Calculated substitution energy and maximum gap near the Fermi level of point defects in crystals that contain sulfur

For 12 point defects in crystals that contain sulfur, the table gives substitution energy and maximum gap near the Fermi level as calculated with r2SCAN in the unnamed code.

```
crystal,crystal structure,defect,substitution energy (eV),max. gap near the Fermi level (eV)
HfTiSe2S2,–,"Cl-doped, sheet, cell of 36 atoms",-0.55,0.529
AlAgHg2S4,I-42m,"In-doped, cell of 32 atoms",-0.36,0.840
SbS2,–,"Se-doped, sheet, cell of 30 atoms",0.12,1.672
Y4Te4SeS,Imm2,"I-doped, cell of 30 atoms",0.31,1.242
HfSn3SeS7,R3m,"Ga-doped, cell of 48 atoms",0.87,0.906
CdAg2SiS4,Pmn2_1,"Ge-doped, cell of 32 atoms",1.06,1.403
CuInS2,P-4m2,"P-doped, cell of 32 atoms",1.29,0.362
Zn2CdS3,I-4m2,"Cl-doped, cell of 30 atoms",1.41,1.994
Mg4ZnHgSe2S4,Cm,"I-doped, cell of 24 atoms",2.07,1.464
LiAuS,Fddd,"Zn-doped, cell of 24 atoms",3.03,1.675
Cu2ZnSnS4,I-4,"Se-doped, cell of 32 atoms",3.71,0.276
Al4SeC2S,I-4,"Sb-doped, cell of 64 atoms",3.85,0.946
```

Here the substitution energy says little about the maximum gap near the Fermi level. Cl-doped Zn2CdS3 has the largest maximum gap near the Fermi level, 1.994 eV, and Se-doped Cu2ZnSnS4 the smallest, 0.276 eV. Defect energies are for neutral defects, with atoms exchanged with the pure elements.